Computed values for crystals that contain tantalum: elastic constant C44, Debye temperature and Young's modulus

Each row of the table is one of 14 crystals that contain tantalum. The elastic constant C44, Debye temperature and Young's modulus are given for each. The calculations used PET-OMat-S and were run in UPET.

| crystal | structure | C44 (GPa) | elastic Debye temperature (K) | Young's modulus (GPa) |
|---|---|---|---|---|
| Ta3MoC4 | Pm-3m | 146.00 | 557 | 457.85 |
| TaW3N4 | P-3m1 | 208.18 | 549 | 516.86 |
| TiTaNb5N7 | I4mm | 59.00 | 544 | 299.92 |
| TaCo2Ru | P4/mmm | 157.60 | 430 | 303.87 |
| Zr2TaP3 | I4/mmm | 42.71 | 400 | 182.17 |
| Ta2OsMo | Heusler | 105.39 | 359 | 320.14 |
| TaGa3 | I4/mmm | 66.82 | 355 | 186.06 |
| Ta4V6GaSi | P-3m1 | 80.21 | 352 | 187.10 |
| Ta2NbRu3 | P4/mmm | 69.20 | 311 | 194.02 |
| MgTaPt2 | P4/mmm | 104.49 | 300 | 204.91 |
| TaAlPt | half-Heusler | 76.09 | 300 | 179.88 |
| Ta2Ni | I4/mcm | 71.89 | 292 | 190.91 |
| TaCd3 | Cu3Au type | 63.94 | 254 | 120.56 |
| TaAl2Pt | I4/mmm | 12.58 | 186 | 61.20 |

- A rough rule holds in this set. A higher elastic constant C44 tends to come with a higher Young's modulus. Treat it as a tendency only.
- The trend does not hold for every pair. Compare TaAlPt with TiTaNb5N7. The elastic constant C44 of TaAlPt is 76.09 GPa, that of TiTaNb5N7 is 59.00 GPa. But the Young's modulus of TaAlPt is lower, at 179.88 GPa against 299.92 GPa.
- Which crystal has the highest Young's modulus? It is TaW3N4, at 516.86 GPa. The lowest belongs to TaAl2Pt, at 61.20 GPa.
- The mean Young's modulus is 148.66 GPa for the 3 crystals that contain platinum. It is 269.04 GPa for the others in the table.